In the following table, 15 point defects in crystals that contain bismuth are compared by their distance to the site's neighbours and maximum gap near the Fermi level, as calculated with PBEsol in GPAW 26.7.0.

| crystal | crystal structure | defect | mean distance to neighbours (Å) | max. gap near the Fermi level (eV) |
|---|---|---|---|---|
| Bi2Sb2Te3S3 | – | Cl-doped, sheet, cell of 20 atoms | 2.895 | 0.61 |
| GeBiSbTe4 | – | B-doped, sheet, cell of 28 atoms | 2.188 | 0.61 |
| BiSb3Te4Se2 | – | Ge-doped, sheet, cell of 20 atoms | 2.861 | 0.63 |
| Bi2S3 | – | 8.33% P, sheet | 2.712 | 0.77 |
| SnBiSbSe4 | – | Ge-doped, sheet, cell of 28 atoms | 2.816 | 0.24 |
| Bi2Sb2Te5Se | – | 20% As, sheet | 2.765 | 0.62 |
| SnBi2Te4 | – | 25% I, sheet | 3.400 | 0.67 |
| BiSb3Te5Se | – | 20% P, sheet | 2.643 | 0.71 |
| InBi2SbTe6 | – | Zr-doped, sheet, cell of 20 atoms | 2.898 | 0.22 |
| Bi2Te3 | – | 16.7% Br, sheet | 3.049 | 0.62 |
| ZnBi2Se4 | – | 25% As, sheet | 2.628 | 0.76 |
| NaBiTe2 | R3m | 25% Mg | 2.794 | 0.35 |
| BiSbTeSe2 | – | I-doped, sheet, cell of 20 atoms | 3.195 | 0.79 |
| Bi2S2O | – | 12.5% P, sheet | 2.571 | 0.63 |
| InBiPBr | – | 25% S, sheet | 2.589 | 0.43 |

No clear relation between the maximum gap near the Fermi level and the distance to the site's neighbours is apparent in this table. Of the crystals listed, SnBi2Te4 with 25% I has the largest distance to the site's neighbours, at 3.400 Å, and B-doped GeBiSbTe4 has the smallest, at 2.188 Å. Although the maximum gap near the Fermi level of B-doped GeBiSbTe4 (0.61 eV) is close to that of Bi2Sb2Te5Se with 20% As (0.62 eV), the two crystals differ markedly in distance to the site's neighbours, with 2.188 Å and 2.765 Å.